**Calculated substitution energy and gap between filled and empty levels of point defects in crystals that contain lithium**

For 12 point defects in crystals that contain lithium, the substitution energy and gap between filled and empty levels come from calculations with r2SCAN+rVV10 in the unnamed plane-wave code. The table collects them.

```
crystal    crystal structure                                                              defect  substitution energy (eV)  gap between filled and empty levels (eV)
Li2O                    Pnma                                          Rb-doped, cell of 48 atoms                       4.0                                       5.5
Li3AsO4               Pmn2_1                                           N-doped, cell of 32 atoms                       5.2                                       1.5
LiLa2FeO6                R-3                                          Sc-doped, cell of 40 atoms                       1.6                                       1.3
LiNbO3                   R-3                                           P-doped, cell of 40 atoms                       6.9                                       1.2
LiCl                    Immm  S-doped, +1.5% biaxial strain in the (110) plane, cell of 54 atoms                       3.4                                       0.9
Li2GeO3               Cmc2_1                                          Al-doped, cell of 36 atoms                      -0.9                                       0.6
Li2TiF6             P4_2/mnm                                          Bi-doped, cell of 36 atoms                       8.2                                       0.3
LiTaO3                   R3c                                           B-doped, cell of 40 atoms                       4.5                                       0.0
BaLiP                  P-62m                                          Se-doped, cell of 27 atoms                      -0.4                                       0.0
CsLiMoO4               F-43m                                          Mg-doped, cell of 28 atoms                       0.9                                       0.0
LiO                 P6_3/mmc                                          Ca-doped, cell of 72 atoms                       0.5                                       0.0
LiNbO2              P6_3/mmc                                          As-doped, cell of 32 atoms                       7.5                                       0.0
```

The data give no clear trend between the gap between filled and empty levels and the substitution energy.

The defects are neutral. Their energies are for atoms exchanged with the pure elements.